# Results for crystals of two elements: estimated Vickers hardness and effective hole mass

Calculations with PBEsol in VASP 6.6.1 give the estimated Vickers hardness and effective hole mass listed below for 6 crystals of two elements.

| crystal | estimated Vickers hardness (GPa) | hole mass (mₑ) |
|---|---|---|
| AlAs (Pa-3) | 6.4 | 0.110 |
| InP (wurtzite) | 4.8 | 0.143 |
| Si2Ge (P3m1) | 8.9 | 0.171 |
| Si7Ge (P-4m2) | 9.2 | 0.205 |
| BP (zinc blende) | 24.7 | 0.277 |
| Si3C5 (P-43m) | 33.1 | 0.472 |

In most cases, the crystals with a larger effective hole mass are also those with a higher estimated Vickers hardness. One exception concerns InP and AlAs. The effective hole mass is larger for InP (0.143 mₑ) than for AlAs (0.110 mₑ), while the estimated Vickers hardness of InP, at 4.8 GPa, is lower than that of AlAs, at 6.4 GPa. The effective hole mass ranges from 0.110 mₑ for AlAs to 0.472 mₑ for Si3C5.